This table holds elastic constant C12, elastic constant C33 and volume per atom of 11 crystals of space group R-3m, all worked out by calculation in UPET with PET-MAD-S 1.6.

```
crystal     C12 (GPa)  C33 (GPa)  volume per atom (Å³)
Li4InAuSn2         27      101.7                 17.96
AlCuTe2            43      101.8                 22.67
NbGaS4             63      108.2                 19.24
SiSn               40      109.2                 27.26
LaYCF              38      124.9                 18.07
Li4AuF5            91      170.1                  9.27
ZrTaSi2            79      177.6                 17.95
Sc4C3              87      194.1                 16.12
GaAgO2             90      407.4                 11.98
ScTiN2            114      445.5                 10.35
ScAl2GaN4         132      564.5                  9.25
```

Crystals with a larger volume per atom mostly have a lower elastic constant C12. AlCuTe2 goes against this. Its volume per atom is larger than that of Li4InAuSn2 (22.67 Å³ against 17.96 Å³), yet its elastic constant C12 is higher (43 GPa against 27 GPa). The 3 crystals that contain scandium have a mean volume per atom of 11.91 Å³. The others average 18.05 Å³.